For 11 crystals of space group C2/m that contain sulfur I calculated band gap and volume per atom with PBE. The runs were done in GPAW 26.7.0, and the results are in the table. Mean atomic mass is fixed by composition and is listed for reference, not as a result.

| crystal | band gap (eV) | volume per atom (Å³) | mean atomic mass (u) |
|---|---|---|---|
| Rb2GeS3 | 2.2 | 32.267 | 56.62 |
| KPS3 | 1.8 | 28.878 | 33.25 |
| Pb2BiSbS6 | 0.0 | 26.523 | 93.75 |
| BiS2 | 1.1 | 25.562 | 91.03 |
| HfZnTl2S4 | 1.0 | 23.704 | 97.61 |
| ZrZnTl2S4 | 1.0 | 23.671 | 86.70 |
| TiZnTl2S4 | 0.4 | 22.239 | 81.28 |
| Hg6SeS5 | 0.0 | 22.202 | 120.23 |
| AuSbS2 | 0.0 | 22.059 | 95.71 |
| CuInS2 | 0.0 | 18.268 | 60.62 |
| ZrCS | 0.0 | 15.142 | 45.10 |

Volume per atom ranges from 15.142 Å³ for ZrCS to 32.267 Å³ for Rb2GeS3. Volume per atom tends to follow band gap: the entries with a larger band gap mostly show a larger volume per atom. Compare ZrZnTl2S4 with Pb2BiSbS6: band gap 1.0 eV against 0.0 eV, so ZrZnTl2S4 has the larger band gap. Its volume per atom, 23.671 Å³, is still smaller than the 26.523 Å³ of Pb2BiSbS6. For TiZnTl2S4 22.239 Å³, ZrZnTl2S4 23.671 Å³, HfZnTl2S4 23.704 Å³, where one element moves down its group, each step gives a larger value of volume per atom.